What follows are calculated band gaps for 8 crystals that contain indium. I did the calculations in GPAW at the r2SCAN level. All structures had been relaxed with PBE first, and I used them as they were. I added the mean atomic mass for comparison, but it comes straight from the formula rather than from the calculations.

| crystal | mean atomic mass (u) | band gap (eV) |
|---|---|---|
| In4BiSb3 (P-4m2) | 129.2 | 0.00 |
| InSb (zinc blende) | 118.3 | 0.00 |
| InCuTe2 (P3m1) | 108.4 | 0.00 |
| InAlSb2 (R3m) | 96.3 | 0.65 |
| InAgTeS (I2_12_12_1) | 95.6 | 0.54 |
| AlIn2As3 (P3m1) | 80.2 | 0.47 |
| AlGaInN3 (Imm2) | 42.3 | 1.66 |
| Al3InO6 (Cm) | 29.2 | 3.19 |

I averaged the band gap separately: 1.49 eV for the 4 crystals that contain aluminium, and 0.14 eV for the rest. I see a general trend: a larger band gap usually comes with a lower mean atomic mass. One case that goes against this is InAlSb2 and AlIn2As3: InAlSb2 has the larger band gap of the two (0.65 eV against 0.47 eV), yet its mean atomic mass of 96.3 u is higher than the 80.2 u of AlIn2As3.